### Table of surface energy and mean nearest-neighbour distance for films with (010) faces

Below are the surface energy and mean nearest-neighbour distance of 15 films with (010) faces, all calculated with PET-OMat-S in UPET.

```json
[
  {"crystal": "AlGa2As3(010)", "crystal structure": "Imm2", "film": "18.1 Å", "surface energy (J/m²)": 0.56, "mean nearest-neighbour distance (Å)": 2.475},
  {"crystal": "Al6SbAsP4(010)", "crystal structure": "Cm", "film": "11.9 Å", "surface energy (J/m²)": 0.88, "mean nearest-neighbour distance (Å)": 2.395},
  {"crystal": "FeCo(010)", "crystal structure": "P2_1/m", "film": "5.9 Å", "surface energy (J/m²)": 2.36, "mean nearest-neighbour distance (Å)": 2.401},
  {"crystal": "Ba3Cd2Sb4(010)", "crystal structure": "C2/m", "film": "9.9 Å", "surface energy (J/m²)": 0.46, "mean nearest-neighbour distance (Å)": 3.040},
  {"crystal": "PdPtSi2(010)", "crystal structure": "Pmc2_1", "film": "6.0 Å", "surface energy (J/m²)": 1.73, "mean nearest-neighbour distance (Å)": 2.379},
  {"crystal": "TaWMoP3(010)", "crystal structure": "Amm2", "film": "6.5 Å", "surface energy (J/m²)": 2.17, "mean nearest-neighbour distance (Å)": 2.470},
  {"crystal": "Fe4Ni(010)", "crystal structure": "Fmmm", "film": "3.9 Å", "surface energy (J/m²)": 2.36, "mean nearest-neighbour distance (Å)": 2.426},
  {"crystal": "NiIrSi2(010)", "crystal structure": "Pmc2_1", "film": "12.0 Å", "surface energy (J/m²)": 2.55, "mean nearest-neighbour distance (Å)": 2.322},
  {"crystal": "Al6Co(010)", "crystal structure": "Immm", "film": "3.8 Å", "surface energy (J/m²)": 1.00, "mean nearest-neighbour distance (Å)": 2.475},
  {"crystal": "ZrTi3N4(010)", "crystal structure": "C2/m", "film": "4.6 Å", "surface energy (J/m²)": 2.65, "mean nearest-neighbour distance (Å)": 2.040},
  {"crystal": "Al4GaAs5(010)", "crystal structure": "Cm", "film": "8.0 Å", "surface energy (J/m²)": 0.68, "mean nearest-neighbour distance (Å)": 2.459},
  {"crystal": "Zr3Hf2N5(010)", "crystal structure": "Immm", "film": "9.1 Å", "surface energy (J/m²)": 1.15, "mean nearest-neighbour distance (Å)": 2.204},
  {"crystal": "W2MoSi4Ge2(010)", "crystal structure": "C2/m", "film": "6.9 Å", "surface energy (J/m²)": 1.83, "mean nearest-neighbour distance (Å)": 2.580},
  {"crystal": "Sr3P4(010)", "crystal structure": "Fdd2", "film": "12.9 Å", "surface energy (J/m²)": 0.48, "mean nearest-neighbour distance (Å)": 2.590},
  {"crystal": "FeCo2Pt(010)", "crystal structure": "C2/m", "film": "7.7 Å", "surface energy (J/m²)": 2.25, "mean nearest-neighbour distance (Å)": 2.455}
]
```

Ba3Cd2Sb4(010) has the largest mean nearest-neighbour distance in the table, at 3.040 Å, and ZrTi3N4(010) the smallest, at 2.040 Å. Crystals with a larger mean nearest-neighbour distance mostly have a lower surface energy, though not in every case. Against this, TaWMoP3(010) has a larger mean nearest-neighbour distance than Al6SbAsP4(010) (2.470 Å against 2.395 Å), while its surface energy is higher: 2.17 J/m² against 0.88 J/m². W2MoSi4Ge2(010) and Sr3P4(010) have nearly the same mean nearest-neighbour distance (2.580 Å and 2.590 Å), but clearly different values of the surface energy: 1.83 J/m² against 0.48 J/m².